### Films that contain strontium and their band gap and surface energy

Each of the 11 films that contain strontium below appears with its band gap and surface energy, computed with PBE in VASP 6.6.1.

```
crystal          crystal structure    film  band gap (eV)  surface energy (J/m²)
SrAlGe(11-20)                P-6m2   8.7 Å           0.00                  0.782
SrCoNiAs2(100)               I-4m2   8.1 Å           0.00                  0.748
SrCa2BiP(110)               P4/mmm   6.1 Å           0.55                  0.378
SrCaH4(100)                 Pmn2_1   7.5 Å           3.12                  0.543
SrIn2P2(11-20)            P6_3/mmc   8.3 Å           0.42                  0.692
SrCd2P2(0001)                P-3m1  14.6 Å           0.70                  0.419
SrF2(111)                 fluorite  16.9 Å           6.32                  0.341
SrZrAl2Ge2(010)               Imm2   6.4 Å           0.00                  0.825
Sr2H3I(11-20)                P-3m1   4.2 Å           3.07                  0.353
Sr2NF(11-20)                  R-3m   7.6 Å           0.58                  0.834
SrCu2O3(100)                  Cmmm   6.0 Å           0.00                  0.790
```

On the whole, the band gap runs against the surface energy, with a higher surface energy usually accompanied by a smaller band gap. For Sr2NF(11-20) and SrCoNiAs2(100), the tendency is reversed. Although Sr2NF(11-20) has the higher surface energy (0.834 J/m² against 0.748 J/m²), its band gap of 0.58 eV is larger than that of SrCoNiAs2(100), 0.00 eV. An exception of the same kind is SrCaH4(100) compared with SrCa2BiP(110). Here SrCaH4(100) has the higher surface energy (0.543 J/m² against 0.378 J/m² for SrCa2BiP(110)), and its band gap is nevertheless larger (3.12 eV against 0.55 eV).